## Change in volume per atom, distance to the site's neighbours and density of states near the Fermi level of point defects in crystals that contain palladium

This table holds change in volume per atom, distance to the site's neighbours and density of states near the Fermi level of 17 point defects in crystals that contain palladium. Each value is a PBEsol result from VASP 6.6.1.

```
crystal      crystal structure                                                                 defect  change in volume (%)  mean distance to neighbours (Å)  DOS within 0.4 eV of the Fermi level (states/eV per atom)
PdPtSi2                 Pmn2_1                                                                 25% Co                -2.789                            2.568                                                       0.26
PdPt3Si4                    Pm                        16.7% Ni, +1% biaxial strain in the (010) plane                -1.862                            2.600                                                       0.27
CaPd3O4                  Pm-3n                                              H-doped, cell of 32 atoms                -0.685                            1.843                                                       0.26
CdPd5As                 P4/mmm                                                                 10% Zn                -0.157                            2.804                                                       0.26
AuPd                      R-3m   Cd-doped, +0.8% biaxial strain in the (0001) plane, cell of 32 atoms                -0.084                            2.824                                                       0.61
Mn2NiPdSb2                 R3m                        12.5% V, +2% biaxial strain in the (0001) plane                -0.079                            2.571                                                       0.35
FeNiPdPt                  Pmmm                                                               12.5% Ga                 0.295                            2.671                                                       0.91
Ti5NiPd2Si8                 Pm                                                                 10% Ta                 0.368                            2.611                                                       0.47
Al3Pd2                    C2/m  Au-doped, −1.5% biaxial strain in the (11-20) plane, cell of 30 atoms                 0.423                            2.710                                                       0.24
SrPd2Ge2                I4/mmm                                             Au-doped, cell of 25 atoms                 0.681                            2.574                                                       0.52
SrPdPtAs2                 Cmme                                             Ag-doped, cell of 30 atoms                 0.826                            2.624                                                       0.45
LiMgPdSn                 F-43m                                                               12.5% In                 0.827                            2.787                                                       0.25
Cu3Pd                   P4/mmm                          25% Au, −2% biaxial strain in the (001) plane                 0.900                            2.599                                                       0.30
Ti2Pd3Si2                  R3m                                             Hf-doped, cell of 28 atoms                 1.060                            2.846                                                       0.44
CaPdPb                   P-62m                                                               16.7% Au                 1.323                            3.004                                                       0.46
Li2MgMnPd4                R-3m                                                               6.25% In                 1.841                            2.843                                                       0.33
Ti3PdSi4                    Pm                                                                 25% Bi                13.572                            2.899                                                       0.56
```

13.572 % for Ti3PdSi4 with 25% Bi is the largest change in volume per atom listed. The smallest is -2.789 %, for PdPtSi2 with 25% Co. Change in volume per atom and distance to the site's neighbours tend to rise together. A larger change in volume per atom usually comes with a larger distance to the site's neighbours.

Against the trend, Cu3Pd with 25% Au has a larger change in volume per atom than Cd-doped AuPd, 0.900 % against -0.084 %, and a distance to the site's neighbours that is smaller, 2.599 Å against 2.824 Å. Split the table into the 3 crystals that contain titanium and the rest. The mean change in volume per atom is 5.000 % in the first group and 0.104 % in the second.